# Results for crystals that contain chlorine: densities of states near the Fermi level

Below, the densities of states near the Fermi level are listed for 8 crystals that contain chlorine. These values were obtained from calculations with LAK in VASP. Structural relaxation had been carried out beforehand with PBE+D3(BJ). The column with the mean atomic mass is given by the formula alone and is not a calculated result.

| crystal | DOS within 0.2 eV of the Fermi level (states/eV per atom) | mean atomic mass (u) |
|---|---|---|
| CuSbCl2F2 (P4mm) | 0.11 | 49.03 |
| NbSbAs2Cl2 (P-6m2) | 0.48 | 72.57 |
| NbBiAs2Cl2 (P-6m2) | 0.51 | 87.11 |
| ScNbAs2Cl2 (P-6m2) | 0.58 | 59.77 |
| WPCl (P-6m2) | 0.58 | 83.42 |
| ReMoP2Cl2 (P-6m2) | 0.68 | 69.17 |
| YNbAs2Cl2 (P-6m2) | 0.69 | 67.09 |
| NbPCl (R3m) | 0.78 | 53.11 |

The highest density of states near the Fermi level in the table is found for NbPCl (0.78 states/eV per atom), and the lowest for CuSbCl2F2 (0.11 states/eV per atom). In this table, the density of states near the Fermi level does not follow the mean atomic mass in any clear way. The mean density of states near the Fermi level is 0.68 states/eV per atom among the 3 crystals that contain phosphorus and 0.47 states/eV per atom among the others.